Here are 8 crystals that contain ruthenium. For each one we give the density of states at the Fermi level, volume per atom and formation energy, calculated with PBE in the unnamed plane-wave code.

```json
[
  {"crystal": "Ru4C (Pm-3m)", "DOS at the Fermi level (states/eV per atom)": 1.23, "volume per atom (Å³)": 12.77, "formation energy (eV/atom)": 0.38},
  {"crystal": "RuSi2 (fluorite)", "DOS at the Fermi level (states/eV per atom)": 0.90, "volume per atom (Å³)": 15.25, "formation energy (eV/atom)": -0.24},
  {"crystal": "TaV2RuCN3 (P3m1)", "DOS at the Fermi level (states/eV per atom)": 0.60, "volume per atom (Å³)": 9.68, "formation energy (eV/atom)": -0.42},
  {"crystal": "Al2GaPtRu2 (Cmmm)", "DOS at the Fermi level (states/eV per atom)": 0.22, "volume per atom (Å³)": 13.93, "formation energy (eV/atom)": -0.72},
  {"crystal": "Ru2O3 (C2/c)", "DOS at the Fermi level (states/eV per atom)": 0.27, "volume per atom (Å³)": 10.62, "formation energy (eV/atom)": -0.74},
  {"crystal": "Ca2TiRuO6 (Fm-3m)", "DOS at the Fermi level (states/eV per atom)": 0.23, "volume per atom (Å³)": 11.80, "formation energy (eV/atom)": -2.41},
  {"crystal": "Ba2TiRuO6 (P4/mmm)", "DOS at the Fermi level (states/eV per atom)": 0.37, "volume per atom (Å³)": 12.98, "formation energy (eV/atom)": -2.43},
  {"crystal": "La2AlRuO6 (P4/mmm)", "DOS at the Fermi level (states/eV per atom)": 0.29, "volume per atom (Å³)": 11.85, "formation energy (eV/atom)": -2.60}
]
```

Of all crystals here, RuSi2 has the largest volume per atom: 15.25 Å³. TaV2RuCN3 has the smallest volume per atom: 9.68 Å³. The formation energy and the volume per atom do not follow each other in any clear way in this set.

Calculations like these do not tell us whether all of these crystals can be made. Some exist only on paper.